**Mean nearest-neighbour distance and surface energy for a set of films that contain antimony**

For each of 7 films that contain antimony, the table lists the mean nearest-neighbour distance and surface energy. These are computed values, obtained with PET-OMat-S as implemented in UPET.

\begin{tabular}{lrrrr}
\hline
crystal & crystal structure & film & mean nearest-neighbour distance (Å) & surface energy (J/m²) \\
\hline
Cu2Sb(100) & P4/nmm & 4.0 Å & 2.5095 & 0.8 \\
Al2SbAs(11-20) & R3m & 8.5 Å & 2.5178 & 0.5 \\
TiCoSb(110) & half-Heusler & 10.4 Å & 2.4576 & 1.7 \\
Ti3Sn2Sb2(100) & C2/m & 13.1 Å & 2.7777 & 1.3 \\
Ga2In3Sb4As(11-20) & R3m & 4.5 Å & 2.6651 & 0.3 \\
NaSbSeS(11-20) & R3m & 4.1 Å & 2.5592 & 0.1 \\
GaBSb2(11-20) & R3m & 8.0 Å & 2.3821 & 0.4 \\
\hline
\end{tabular}

The surface energy ranges from 0.1 J/m² for NaSbSeS(11-20) to 1.7 J/m² for TiCoSb(110). For this set of crystals, the mean nearest-neighbour distance and the surface energy appear to vary independently of each other.